Computed density, mean nearest-neighbour distance and band gap across crystals of three elements

For 8 crystals of three elements, we calculated density, mean nearest-neighbour distance and band gap with r2SCAN, using VASP 6.6.1. The results are given in the following table.

| crystal | density (g/cm³) | mean nearest-neighbour distance (Å) | band gap (eV) |
|---|---|---|---|
| YAg3Br6 (Fm-3m) | 4.50 | 2.9658 | 0.620 |
| NaAgSe (P4/mmm) | 4.95 | 2.8285 | 0.419 |
| BaSnF6 (R-3m) | 5.09 | 2.0790 | 5.994 |
| Ba3AsN (Pm-3m) | 5.25 | 2.9303 | 0.219 |
| NbAl3Mo4 (P4/mmm) | 7.36 | 2.6346 | 0.000 |
| SnPb4Se5 (I4/mmm) | 7.67 | 3.0506 | 0.293 |
| TiWSi2 (Pmn2_1) | 8.28 | 2.5101 | 0.000 |
| ZrHf3C4 (R-3m) | 11.12 | 2.3228 | 0.000 |

When the crystals are compared pairwise, the one with the higher density mostly has the smaller band gap. Against this trend, BaSnF6 has a higher density than YAg3Br6 (5.09 g/cm³ versus 4.50 g/cm³), and still the band gap of BaSnF6 is larger: 5.994 eV against 0.620 eV.